Here are the formation energy, density and mean nearest-neighbour distance of 9 crystals that contain phosphorus. None of these values is taken from experiment: each comes from my own PBEsol calculation in the unnamed plane-wave code.

| crystal | structure | formation energy (eV/atom) | density (g/cm³) | mean nearest-neighbour distance (Å) |
|---|---|---|---|---|
| Al2In4Sb2PN3 | Pm | -0.187 | 5.645 | 2.2278 |
| Al2PN | R-3m | -0.512 | 3.476 | 2.2195 |
| Al4SbPS3 | P-6m2 | -0.371 | 3.214 | 2.4362 |
| AlIn6Sb4P3 | R3m | -0.088 | 5.169 | 2.6266 |
| Ag5PBr2 | R-3m | -0.030 | 7.021 | 2.6345 |
| In5Sb2AsP2 | R3m | -0.102 | 5.370 | 2.6235 |
| CaFe2P2 | I4/mmm | -0.967 | 5.134 | 2.3417 |
| Au3PS4 | I-42m | 0.025 | 7.616 | 2.2406 |
| AlGa2SbP2 | Imm2 | -0.277 | 4.244 | 2.4253 |

In this table Au3PS4 has the highest formation energy, 0.025 eV/atom, and CaFe2P2 the lowest, -0.967 eV/atom. Crystals with a higher formation energy mostly have a higher density as well. Not every pair follows this. For Al4SbPS3 the formation energy is -0.371 eV/atom and for CaFe2P2 it is -0.967 eV/atom, so Al4SbPS3 has the higher formation energy, yet the density of Al4SbPS3, 3.214 g/cm³, is lower than that of CaFe2P2, 5.134 g/cm³.